For 10 gold-doped crystals, the maximum atomic spin moment, distance to the site's neighbours and substitution energy were calculated in the unnamed plane-wave code at the r2SCAN+rVV10 level and are listed in the table.

<table>
<tr><th>crystal</th><th>crystal structure</th><th>defect</th><th>max. spin moment of an atom (μB)</th><th>mean distance to neighbours (Å)</th><th>substitution energy (eV)</th></tr>
<tr><td>MnNiHO3</td><td>Cmc2_1</td><td>Au-doped, cell of 24 atoms</td><td>3.370</td><td>2.15</td><td>5.124</td></tr>
<tr><td>VPt3</td><td>I4/mmm</td><td>Au-doped, cell of 32 atoms</td><td>1.379</td><td>2.77</td><td>0.484</td></tr>
<tr><td>WO3</td><td>P4/ncc</td><td>Au-doped, cell of 32 atoms</td><td>0.570</td><td>1.95</td><td>12.988</td></tr>
<tr><td>Ge3N4</td><td>P6_3/m</td><td>Au-doped, cell of 42 atoms</td><td>0.314</td><td>2.08</td><td>7.189</td></tr>
<tr><td>Al4CoNi3</td><td>P4/mmm</td><td>Au-doped, cell of 64 atoms</td><td>1.235</td><td>2.58</td><td>1.043</td></tr>
<tr><td>BiFeO3</td><td>R3c</td><td>Au-doped, cell of 40 atoms</td><td>3.877</td><td>2.16</td><td>5.290</td></tr>
<tr><td>Si2N2O</td><td>Cmc2_1</td><td>Au-doped, cell of 40 atoms</td><td>0.266</td><td>2.05</td><td>10.586</td></tr>
<tr><td>SnS2</td><td>P6_3mc</td><td>Au-doped, cell of 54 atoms</td><td>0.255</td><td>2.51</td><td>2.377</td></tr>
<tr><td>FeNi3</td><td>Cu3Au type</td><td>Au-doped, cell of 32 atoms</td><td>3.222</td><td>2.56</td><td>0.876</td></tr>
<tr><td>Fe</td><td>fcc</td><td>Au-doped, cell of 27 atoms</td><td>2.954</td><td>2.62</td><td>0.237</td></tr>
</table>

Crystals with a larger distance to the site's neighbours mostly have a lower substitution energy. Au-doped VPt3 and Au-doped Fe break the pattern. Au-doped VPt3 has the larger distance to the site's neighbours, 2.77 Å to 2.62 Å, but its substitution energy is higher, 0.484 eV to 0.237 eV. Averaged over the 4 crystals that contain oxygen, the substitution energy is 8.497 eV. For the rest it is 2.034 eV. Across the table the substitution energy ranges from 0.237 eV for Au-doped Fe to 12.988 eV for Au-doped WO3. All defects are treated as neutral. Defect energies refer to exchange of atoms with the pure elements.